We collect here the change in volume per atom and distance to the site's neighbours of 6 barium-doped crystals that contain strontium. Each value was computed with PET-OMat-S+D3(BJ) using UPET.

```
crystal    crystal structure                      defect  change in volume (%)  mean distance to neighbours (Å)
SrBe3O4                P-62c  Ba-doped, cell of 48 atoms                  1.04                             2.91
Sr2ZrSnO6               I4/m  Ba-doped, cell of 30 atoms                  1.26                             2.81
Sr2NiTeO6               I4/m  Ba-doped, cell of 30 atoms                  1.50                             2.77
SrMoO4                I4_1/a  Ba-doped, cell of 48 atoms                  1.89                             2.71
Sr                       fcc  Ba-doped, cell of 27 atoms                  0.61                             4.22
Sr3Sc2O6              I4/mmm  Ba-doped, cell of 33 atoms                  1.93                             2.71
```

The data show a tendency for the change in volume per atom and the distance to the site's neighbours to move in opposite directions. A crystal with a larger change in volume per atom mostly has a smaller distance to the site's neighbours.